Crystals of space group R3: Young's modulus, elastic constant C13 and Debye temperature

Here is a table of 9 crystals of space group R3 with their Young's modulus, elastic constant C13 and Debye temperature, all calculated with PET-MAD-S 1.6 in UPET.

```
crystal,Young's modulus (GPa),C13 (GPa),elastic Debye temperature (K)
K3SI,16,10,159.6
Ag3SCl,22,34,139.6
Ag3SBr,25,32,140.2
Ag3SI,28,34,142.2
Li3SI,35,16,265.9
Cu3AuPd2Sn6,67,59,203.2
Na2VBiO6,95,31,377.1
Al7As6P,102,34,398.3
InB2P3,142,56,497.0
```

On the whole, the Debye temperature rises along with the Young's modulus: where the Young's modulus is higher, the Debye temperature is usually higher too. An example that does not fit is Ag3SBr against K3SI: 25 GPa against 16 GPa in Young's modulus, but 140.2 K against 159.6 K in Debye temperature, so the Debye temperature of Ag3SBr is lower.